Computed change in volume per atom, distance to the site's neighbours, density of states near the Fermi level and substitution energy for antimony-doped crystals

Below are 14 antimony-doped crystals, each with its change in volume per atom, distance to the site's neighbours, density of states near the Fermi level and substitution energy as calculated with PBEsol in the unnamed code.

```
crystal,crystal structure,defect,change in volume (%),mean distance to neighbours (Å),DOS within 0.4 eV of the Fermi level (states/eV per atom),substitution energy (eV)
Mo3Si5Ge,Fmm2,"Sb-doped, cell of 27 atoms",2.73,2.71,0.2,2.3
MoP2,Cmc2_1,"Sb-doped, cell of 36 atoms",1.89,2.40,0.2,1.7
PdSi,Pnma,"Sb-doped, cell of 32 atoms",2.35,2.71,0.3,1.1
CaAu2Ge2,I4/mmm,"Sb-doped, cell of 25 atoms",2.28,2.78,0.3,0.2
RhGe,P2_13,"Sb-doped, cell of 32 atoms",1.92,2.86,0.3,0.8
NiPt5SiGe3,Amm2,"Sb-doped, cell of 30 atoms",1.69,2.64,0.4,0.7
PtSe,P4_2/mmc,"Sb-doped, cell of 32 atoms",1.13,2.53,0.4,1.2
CoPtO2,R-3m,"Sb-doped, cell of 28 atoms",5.25,2.03,0.5,2.5
Hf2SiC,Pmn2_1,"Sb-doped, cell of 32 atoms",2.73,2.92,0.5,0.2
InP,rock salt,"Sb-doped, cell of 32 atoms",2.35,2.90,0.5,0.4
Mo3Ge,Pm-3n,"Sb-doped, cell of 32 atoms",1.23,2.81,0.5,1.2
CoSn2,I4/mcm,"Sb-doped, cell of 24 atoms",0.16,3.12,0.5,0.2
HfCo4Ge6,I-42m,"Sb-doped, cell of 33 atoms",1.66,2.40,0.6,1.1
Ti6SiGe2,P-62m,"Sb-doped, cell of 54 atoms",1.11,2.67,0.7,1.4
```

For Sb-doped CaAu2Ge2 and Sb-doped Mo3Ge, the substitution energy differs clearly (0.2 eV and 1.2 eV), although the distance to the site's neighbours is nearly the same (2.78 Å and 2.81 Å). The table shows a tendency for the substitution energy to decrease as the distance to the site's neighbours increases. The tendency does not hold between Sb-doped Mo3Si5Ge and Sb-doped HfCo4Ge6: the distance to the site's neighbours is 2.71 Å for Sb-doped Mo3Si5Ge and 2.40 Å for Sb-doped HfCo4Ge6, but the substitution energy is 2.3 eV for Sb-doped Mo3Si5Ge and 1.1 eV for Sb-doped HfCo4Ge6, so Sb-doped Mo3Si5Ge has the higher substitution energy. Averaged over the 3 crystals that contain molybdenum, the substitution energy is 1.7 eV, compared with 0.9 eV for the rest. The report treats the defects as neutral and takes the pure elements as the source and sink of exchanged atoms.